9 films with (11-20) faces. Columns: electron affinity and band gap. Values calculated with PBEsol, run in GPAW with local orbitals. Structures relaxed beforehand with PBE.

\begin{tabular}{lrrrr}
\hline
crystal & crystal structure & film & electron affinity (eV) & band gap (eV) \\
\hline
Pb3TeSeS(11-20) & P3m1 & 6.6 Å & 3.840 & 0.709 \\
SrZn2Sb2(11-20) & P-3m1 & 9.1 Å & 3.115 & 0.753 \\
MnCdS2(11-20) & R3m & 6.1 Å & 4.424 & 0.320 \\
TlBiSe2(11-20) & R-3m & 4.3 Å & 3.212 & 1.648 \\
MgCd2Te2Se(11-20) & P3m1 & 4.5 Å & 3.423 & 2.332 \\
AlGa2As2P(11-20) & P3m1 & 6.0 Å & 4.858 & 0.385 \\
GaInSb2(11-20) & P3m1 & 6.8 Å & 4.252 & 0.576 \\
Al2SbAs(11-20) & P3m1 & 4.2 Å & 3.613 & 1.703 \\
InN(11-20) & wurtzite & 3.6 Å & 4.346 & 1.232 \\
\hline
\end{tabular}

Crystals with a larger electron affinity mostly have a smaller band gap. Counterexample: electron affinity of Al2SbAs(11-20) is larger than that of SrZn2Sb2(11-20) (3.613 eV, 3.115 eV), yet the band gap of Al2SbAs(11-20) is larger (1.703 eV, 0.753 eV). The largest electron affinity belongs to AlGa2As2P(11-20) (4.858 eV) and the smallest to SrZn2Sb2(11-20) (3.115 eV).